### Overview of crystals that contain ruthenium with calculated densities of states near the Fermi level

We calculate the densities of states near the Fermi level of 12 crystals that contain ruthenium with LDA, using Quantum ESPRESSO 7.5, and collect the values in the table below. The crystal structures come from a prior relaxation with r2SCAN. The formula alone fixes the mean atomic mass, so this column is not a calculated result.

| crystal | mean atomic mass (u) | DOS within 0.2 eV of the Fermi level (states/eV per atom) |
|---|---|---|
| RuWO4 (Cmmm) | 58.15 | 0.482 |
| Sr2TiRuO6 (P4/mmm) | 42.02 | 0.361 |
| RuB2 (Pmmn) | 40.90 | 0.218 |
| NbRu3Si2 (P4/mmm) | 75.38 | 0.565 |
| Ru3MoSi2 (P4/mmm) | 75.89 | 0.409 |
| Ru3Mo2 (P3m1) | 99.02 | 0.929 |
| VRu3 (Cu3Au type) | 88.54 | 1.190 |
| TiTa2Nb2Ru5 (P4/mmm) | 110.09 | 0.899 |
| Al4NiCuRhRu (Pmm2) | 54.27 | 0.464 |
| TaAlRhRu (P4mm) | 102.98 | 0.602 |
| TaRu3Si2 (P4/mmm) | 90.05 | 0.562 |
| TiRu2Si (Heusler) | 69.52 | 0.036 |

Of all entries, VRu3 reaches the highest density of states near the Fermi level (1.190 states/eV per atom), while TiRu2Si shows the lowest (0.036 states/eV per atom). A higher mean atomic mass tends to go with a higher density of states near the Fermi level in this table. TaAlRhRu departs from this tendency: its mean atomic mass is higher than that of VRu3 (102.98 u against 88.54 u), yet its density of states near the Fermi level is lower (0.602 states/eV per atom against 1.190 states/eV per atom). The comparison of Ru3MoSi2 with RuWO4 gives another counterexample. Although Ru3MoSi2 has the higher mean atomic mass of the two (75.89 u against 58.15 u), its density of states near the Fermi level is lower than that of RuWO4, at 0.409 states/eV per atom against 0.482 states/eV per atom. The mean atomic mass hardly separates VRu3 (88.54 u) from TaRu3Si2 (90.05 u), while the density of states near the Fermi level does: 1.190 states/eV per atom against 0.562 states/eV per atom.